## Calculated ionisation energy, band gap, electron affinity and surface energy for films with (010) faces

In this example, VASP and r2SCAN were used to calculate the ionisation energy, band gap, electron affinity and surface energy for 17 films with (010) faces, and the results are collected in the table below.

```
crystal          crystal structure    film  ionisation energy (eV)  band gap (eV)  electron affinity (eV)  surface energy (J/m²)
Al2GaSb2As(010)               Imm2   6.4 Å                    5.18            0.4                   4.800                    0.7
CdSb(010)                     Pbca  12.4 Å                    4.62            0.7                   3.881                    0.4
OsP2(010)                     Pnnm  14.7 Å                    5.60            0.8                   4.844                    2.0
Al3As2P(010)                  Imm2   6.0 Å                    5.77            0.8                   5.014                    0.9
YGaIn2N4(010)                   Cm   8.9 Å                    4.50            0.9                   3.576                    1.3
AlB3P2N2(010)                   Cm   6.1 Å                    4.98            1.2                   3.772                    0.6
Sc5GaN6(010)                  C2/m   9.4 Å                    3.67            1.3                   2.356                    2.7
RbO(010)                      Immm  11.9 Å                    2.69            1.7                   1.007                    0.3
Zn5HgTe6(010)                   Cm   6.5 Å                    5.39            1.8                   3.580                    0.3
Lu2Se3(010)                   Immm  11.0 Å                    5.84            1.9                   3.906                    0.4
HfGeO4(010)                   Cmmm   6.6 Å                    7.85            2.7                   5.157                    1.1
CdBiS2Br(010)                 C2/m   4.0 Å                    6.57            2.7                   3.851                    0.2
Al2PN(010)                      Cm  15.6 Å                    5.72            2.8                   2.947                    1.0
ScTaO4(010)                    P-1   5.1 Å                    4.03            3.1                   0.925                    2.0
AlGaO3(010)                     Cc   8.4 Å                    7.40            3.7                   3.703                    1.2
CaCl2(010)                    Pnnm  16.0 Å                    8.14            5.9                   2.265                    0.3
CaF2(010)                   Pmc2_1   4.2 Å                    9.00            6.6                   2.414                    0.7
```

The highest surface energy belongs to Sc5GaN6(010), at 2.7 J/m². At the other end sits CdBiS2Br(010), whose surface energy of 0.2 J/m² is the lowest in the table. It is worth checking whether ionisation energy and surface energy are related. For these crystals, no clear link can be seen. Here is another way to group the data. Taking only the 4 crystals that contain gallium, the mean surface energy is 1.5 J/m². All the others give 0.8 J/m².